## Computed density of states near the Fermi level, mean nearest-neighbour distance, work function and surface energy: films with (101) faces

The table lists density of states near the Fermi level, mean nearest-neighbour distance, work function and surface energy for 9 films with (101) faces, calculated with PBEsol in Quantum ESPRESSO 7.5.

```
crystal,crystal structure,film,DOS within 0.2 eV of the Fermi level (states/eV per atom),mean nearest-neighbour distance (Å),work function (eV),surface energy (J/m²)
TlNi2Se2(101),I4/mmm,11.0 Å,0.859,2.417,4.9,0.5
RhPb2(101),I4/mcm,8.8 Å,0.577,2.760,4.1,0.7
CuO(101),P4_2/mmc,15.1 Å,0.577,1.891,5.4,0.7
TaP4(101),P4/mmm,10.8 Å,0.453,2.254,4.7,1.0
CoNiSi4(101),P4/mmm,9.2 Å,0.225,2.288,5.1,1.5
Zr2Rh(101),I4/mcm,4.2 Å,1.242,2.542,3.7,1.9
LaMn2Si2(101),I4/mmm,11.1 Å,0.776,2.469,4.6,1.9
Zr2Ir(101),I4/mcm,6.4 Å,1.227,2.652,3.9,2.0
Fe2B(101),I4/mcm,8.0 Å,0.792,2.063,4.4,3.1
```

Of all crystals here, RhPb2(101) has the largest mean nearest-neighbour distance and CuO(101) the smallest. A smaller work function is mostly found in crystals whose mean nearest-neighbour distance is larger. The trend fails for TlNi2Se2(101) against Fe2B(101). Mean nearest-neighbour distance: 2.417 Å and 2.063 Å. Work function: 4.9 eV and 4.4 eV. So TlNi2Se2(101) has the larger mean nearest-neighbour distance, yet its work function is larger. A further exception: RhPb2(101) has a larger mean nearest-neighbour distance than Zr2Rh(101), 2.760 Å against 2.542 Å, but its work function is larger, 4.1 eV against 3.7 eV.